A data brief on crystals of space group Fd-3m that contain boron: formation energy and lattice parameter a

We calculated the formation energy and lattice parameter a of 16 crystals of space group Fd-3m that contain boron with PBE, using VASP. The results are summarized in the table.

| crystal | formation energy (eV/atom) | a (Å) |
|---|---|---|
| V3Cr3B | -0.056 | 11.039 |
| Ni2W4B | -0.093 | 11.398 |
| Ti4Fe2B | -0.234 | 11.553 |
| Ta3MnAl2B | -0.449 | 11.757 |
| Ta3Al2FeB | -0.490 | 11.700 |
| Li2Co3CuB | 0.075 | 10.477 |
| Nb3Cr2FeB | -0.068 | 11.617 |
| Cr3W3B | 0.000 | 11.318 |
| NbV3Ni2B | -0.128 | 11.279 |
| Mn3W3B | -0.060 | 11.212 |
| Co4Ni2Mo6B | -0.066 | 10.905 |
| V3Zn3B | -0.132 | 11.333 |
| Ti3Al2FeB | -0.461 | 11.611 |
| Ti3NbFe2B | -0.182 | 11.602 |
| Zr3TaFe2B | -0.194 | 12.325 |
| Mn2Mo4B | -0.009 | 11.450 |

The formation energy is highest for Li2Co3CuB and lowest for Ta3Al2FeB, with values of 0.075 eV/atom and -0.490 eV/atom. In most cases, a crystal whose formation energy is higher has a smaller lattice parameter a.

The trend does not hold for Cr3W3B and Co4Ni2Mo6B. Although Cr3W3B has a higher formation energy (0.000 eV/atom versus -0.066 eV/atom), its lattice parameter a is larger, at 11.318 Å compared with 10.905 Å. A further case is Mn2Mo4B compared with NbV3Ni2B. Although Mn2Mo4B has the higher formation energy (-0.009 eV/atom versus -0.128 eV/atom), its lattice parameter a is larger, at 11.450 Å versus 11.279 Å. The 3 crystals that contain aluminium have a mean formation energy of -0.467 eV/atom, while the others have a mean of -0.088 eV/atom. Not all of these crystals have necessarily been made. Calculations like these cannot tell, and some exist only on paper.